This entry gives the calculated maximum shift of a host atom, defect formation energy and density of states near the Fermi level for 21 point defects in crystals that contain nickel, obtained with PBEsol in VASP.

```
crystal,crystal structure,defect,max. shift of a host atom (Å),defect formation energy (eV),DOS within 0.4 eV of the Fermi level (states/eV per atom)
CoNi,R-3m,"Co vacancy, cell of 31 atoms",0.034,1.8,1.24
NiCu3,Cmmm,"Cu vacancy (next to 10 Cu and 2 Ni), cell of 31 atoms",0.035,1.3,0.57
LuAlNiRe,F-43m,"Al vacancy, cell of 31 atoms",0.041,4.8,0.91
CoNiSi4,P4/mmm,"Co-on-Si antisite, cell of 24 atoms",0.048,1.4,0.37
ZrZnNi4,F-43m,"Ni vacancy, cell of 23 atoms",0.074,1.7,0.70
Al2NiRu,P4/mmm,"Ni-on-Al antisite, cell of 32 atoms",0.076,1.7,0.46
SrHfNi2Sb2,R3m,"Sb-on-Hf antisite, cell of 24 atoms",0.090,2.4,0.29
TiAl2CoNi2,Amm2,"Al vacancy (next to 4 Al, 4 Co, 4 Ni and 2 Ti), cell of 23 atoms",0.100,3.1,0.69
NiPdGe,P4/nmm,"Ni-on-Ge antisite, cell of 24 atoms",0.106,2.3,0.47
Co2NiSi6,P-3m1,"Si vacancy (next to 4 Co), cell of 35 atoms",0.125,2.8,0.30
Ni,fcc,"B interstitial, cell of 28 atoms",0.126,0.3,1.48
Al2CoNi3,P4mm,"Al-on-Ni antisite (site 1 of 3), cell of 24 atoms",0.138,-0.3,0.96
NiRuGe4,R-3m,"Ru vacancy, cell of 23 atoms",0.151,0.9,0.48
CoNiPdSi6,P3m1,"Pd-on-Ni antisite, cell of 36 atoms",0.158,0.6,0.20
Ni2Si,Pnma,"Si vacancy, cell of 23 atoms",0.185,0.7,0.48
Ni3PdRu4Si4,Pm,"Pd-on-Si antisite (next to 2 Ni, 2 Pd and 5 Ru), cell of 24 atoms",0.222,2.9,0.82
NiTeSe,P3m1,"Se vacancy, cell of 26 atoms",0.223,1.4,0.51
CoNi3Si8,Pm-3m,"Ni vacancy, cell of 23 atoms",0.226,2.6,0.24
CaNi2P2,I4/mmm,"Ca-on-Ni antisite, cell of 25 atoms",0.254,2.6,0.38
TlNi2S2,I4/mmm,"Tl-on-Ni antisite, cell of 25 atoms",0.457,2.3,0.78
LaMgNi4,F-43m,"La vacancy, cell of 23 atoms",0.740,2.8,0.97
```

No clear pattern connects the maximum shifts of a host atom in this table with the densities of states near the Fermi level. Compare the Pd-on-Si antisite in Ni3PdRu4Si4 and the Ni vacancy in CoNi3Si8. Their maximum shifts of a host atom almost agree, 0.222 Å against 0.226 Å, but their densities of states near the Fermi level differ clearly, 0.82 states/eV per atom against 0.24 states/eV per atom.

The defect energies apply to neutral defects, with atoms exchanged with the pure elements.